Calculated formation energy and maximum atomic spin moment of crystals that contain oxygen

Each of the 8 crystals that contain oxygen below is given with its formation energy and maximum atomic spin moment. These were calculated with PBE+U in VASP. Such calculations leave open whether the crystals can be made. Some of them have not gone beyond paper.

```
crystal             formation energy (eV/atom)  max. spin moment of an atom (μB)
Mn2Cu3SbO6 (C2/m)                       −1.523                               4.6
Ti3MnTl2O9 (C2/m)                       −2.657                               3.1
SrV3O7 (Pmmn)                           −2.710                               1.1
Mn4Zn3O6F6 (I-43m)                      −1.881                               4.2
Na2MnCoO4 (P2/c)                        −1.780                               3.2
CaV3O6 (R3m)                            −2.295                               1.7
MgCrFe4O8 (Imm2)                        −1.898                               4.3
SrTa2V2O11 (R-3m)                       −3.010                               0.0
```

The maximum atomic spin moment and the formation energy tend to go together. A larger maximum atomic spin moment usually comes with a higher formation energy. An exception is MgCrFe4O8. It has a larger maximum atomic spin moment than Na2MnCoO4 (4.3 μB and 3.2 μB), yet a lower formation energy (−1.898 eV/atom and −1.780 eV/atom). The 3 crystals that contain vanadium have a mean formation energy of −2.672 eV/atom. The rest average −1.948 eV/atom. The formation energy is highest for Mn2Cu3SbO6 (−1.523 eV/atom) and lowest for SrTa2V2O11 (−3.010 eV/atom).